For 8 crystals of three elements we list here the formation energy, density and volume per atom, which were obtained from calculations with PET-OMat-S, carried out in UPET. Unlike the other columns, the mean atomic mass requires no calculation of this kind, since it is fixed by the formula alone.

```
crystal,formation energy (eV/atom),density (g/cm³),mean atomic mass (u),volume per atom (Å³)
MgTaPt2 (P4/mmm),-0.7447,15.286,148.9,16.170
TiGa5Fe2 (I4/mmm),-0.1971,7.324,63.5,14.401
Al2GaP3 (Cmcm),-0.2556,2.985,36.1,20.085
ZnSnS2 (P-4m2),-0.4127,3.891,62.1,26.483
In5Ni6Cu (Pmm2),-0.1254,8.153,82.5,16.799
In2Bi3Sb (P-6m2),0.0862,8.604,163.1,31.468
CsMgBr3 (P6_3/mmc),-1.7978,3.753,79.4,35.121
Ti2TaCo3 (Cm),-0.1660,9.181,75.6,13.670
```

Among these crystals the density is highest for MgTaPt2, at 15.286 g/cm³, and lowest for Al2GaP3, at 2.985 g/cm³. The density and the mean atomic mass tend to go together: where the density is higher, the mean atomic mass is mostly higher as well. Compare TiGa5Fe2 and CsMgBr3. Although the density of TiGa5Fe2 is higher (7.324 g/cm³ against 3.753 g/cm³), its mean atomic mass (63.5 u) is lower than the 79.4 u of CsMgBr3. That CsMgBr3 is less dense than TiGa5Fe2 despite its heavier atoms follows from the room those atoms occupy. The volume per atom is 35.121 Å³ for CsMgBr3, compared with 14.401 Å³ for TiGa5Fe2, and because density equals mean atomic mass over volume per atom, this is the whole reason.